## Calculated formation energy, volume per atom and density of states near the Fermi level of crystals that contain gallium

We consider here 13 crystals that contain gallium, whose formation energy, volume per atom and density of states near the Fermi level were computed with r2SCAN in VASP and are listed in the table that follows.

```
crystal     structure  formation energy (eV/atom)  volume per atom (Å³)  DOS within 0.2 eV of the Fermi level (states/eV per atom)
GaSe           I4/mmm                      -0.428                  20.4                                                       0.09
GaAgSn            R3m                       0.185                  21.3                                                       0.37
TiGa2          I4/mmm                      -0.220                  16.0                                                       0.58
SrGa2H2         P-3m1                      -0.515                  15.7                                                       0.04
Li2MgGa      P6_3/mmc                      -0.172                  19.0                                                       0.44
ThGa2Ru2       I4/mmm                      -0.576                  18.3                                                       0.39
AlGaAsN           R3m                      -0.367                  16.6                                                       0.11
AlGa3SbN3        Pmm2                      -0.535                  15.8                                                       0.16
AlGa4As3N2        R3m                      -0.306                  17.7                                                       0.06
Ga2InAu2     P6_3/mmc                      -0.271                  20.2                                                       0.32
Ga2SbAs           R3m                      -0.307                  25.8                                                       0.02
NaGaTeSe         P4mm                      -0.392                  24.6                                                       0.32
GaIn4Sb4N          Cm                      -0.095                  28.9                                                       0.08
```

Within this table, the density of states near the Fermi level and the formation energy show no clear relation to one another. No crystal in the table exceeds TiGa2 in density of states near the Fermi level (0.58 states/eV per atom), and none falls below Ga2SbAs (0.02 states/eV per atom).